Computed values of minimum optical phonon frequency and volume per atom: crystals of space group Pm

Calculations with PET-OMat-S in UPET gave the minimum optical phonon frequency and volume per atom shown here for 13 crystals of space group Pm.

| crystal | min. optical phonon at Γ (cm⁻¹) | volume per atom (Å³) |
|---|---|---|
| Ti2V2Si3Ge | 140.0 | 14.38 |
| Sc3Al3In2N8 | 94.8 | 13.26 |
| Ti2WSiO8 | 82.8 | 10.41 |
| Mg2CdCuO4 | 72.5 | 13.23 |
| Ni3PdPt2Si2 | 59.2 | 12.93 |
| FeCoNiPt | 57.5 | 12.41 |
| Ga2AsP | 55.5 | 22.29 |
| Cu3Au3Sn2 | 40.0 | 17.36 |
| Cu3AgAs4S4 | 31.6 | 20.71 |
| Ti2NbWO8 | −198.4 | 11.53 |
| Hf2TiWO8 | −285.5 | 12.13 |
| In3BN4 | −470.9 | 13.28 |
| Sn2CN4 | −700.0 | 13.05 |

Ti2WSiO8 has the smallest volume per atom in the table, at 10.41 Å³. The largest volume per atom, 22.29 Å³, is found for Ga2AsP. A relation between minimum optical phonon frequency and volume per atom cannot be made out from these values. For the 3 entries that contain tungsten, the mean volume per atom is 11.36 Å³, compared with 15.29 Å³ for all other entries.

Negative entries in the phonon table denote imaginary frequencies. Their presence indicates that the structure is not stable in this form.